Calculations with PET-OMat-S in UPET 0.3.1 gave the transverse speed of sound, Poisson's ratio and longitudinal speed of sound shown here for 12 crystals that contain cobalt. Mean atomic mass: obtained from the formula, not computed.

```
crystal      structure  transverse speed of sound (km/s)  Poisson's ratio  mean atomic mass (u)  longitudinal speed of sound (km/s)
VCoSi            P-62m                             3.963             0.28                 45.99                               7.187
Co3Ni2Ru3         Pmm2                             3.389             0.25                 74.67                               5.906
CoNi2Cu           R-3m                             3.004             0.30                 59.97                               5.663
Mn2Fe5Co          C2/m                             3.175             0.26                 56.00                               5.591
FeCoRuGe          R-3m                             2.711             0.34                 72.12                               5.537
MnFe2Co            R3m                             3.479             0.15                 56.39                               5.439
Sc3CoCu2         P-3m1                             2.748             0.32                 53.48                               5.308
Co2SbAsSe2        P2_1                             3.092             0.24                 78.75                               5.306
Fe4Co5NiRu2     I4/mmm                             2.650             0.33                 64.91                               5.251
Co2RhIr             Cm                             3.011             0.17                103.25                               4.771
Mn2CoIr           C2/m                             3.119             0.12                 90.26                               4.758
CoNiPd2Pt2      P2_1/m                             2.270             0.32                120.10                               4.429
```

A higher mean atomic mass mostly goes with a lower longitudinal speed of sound in this set. An exception is Co3Ni2Ru3: its mean atomic mass is higher than that of Sc3CoCu2 (74.67 u against 53.48 u), but its longitudinal speed of sound is higher (5.906 km/s against 5.308 km/s). The highest longitudinal speed of sound in the table belongs to VCoSi (7.187 km/s), the lowest longitudinal speed of sound to CoNiPd2Pt2 (4.429 km/s).